The table lists the band gaps of 17 crystals of space group Cm, calculated with B3LYP in VASP. The structures used here come from an earlier relaxation with PBEsol. Mean atomic masses are taken from the chemical formula, not calculated.

```
crystal,band gap (eV),mean atomic mass (u)
Cd3Hg2Te4S,0.957,128.1
Sc3AlGaBN6,3.603,27.2
ZrSn2Pb3O9,4.720,72.9
YSc2Ga3N6,2.996,39.3
TaNb3Sb2As2,0.536,106.6
Al4InSb5,1.931,83.2
Al3Ga2InSb6,1.400,88.8
Al4In4SbAs3P4,1.773,64.9
Al3Ga2InAs6,2.008,65.4
GaAl3N4,5.385,25.8
Sc2AlInN4,2.908,36.0
NbVO5,3.317,32.0
Al6SbAs3P2,2.525,47.5
Y2ScAlGaN5,2.494,39.0
AlGaIn4As6,1.206,83.8
Co2WSiO7,3.659,40.2
MgZnCd2O4,2.277,47.3
```

- The band gap ranges from 0.536 eV for TaNb3Sb2As2 to 5.385 eV for GaAl3N4.
- Where the mean atomic mass is higher, the band gap is usually smaller.
- Compare ZrSn2Pb3O9 and Y2ScAlGaN5: mean atomic mass 72.9 u and 39.0 u, band gap 4.720 eV and 2.494 eV. Despite the higher mean atomic mass, ZrSn2Pb3O9 has the larger band gap.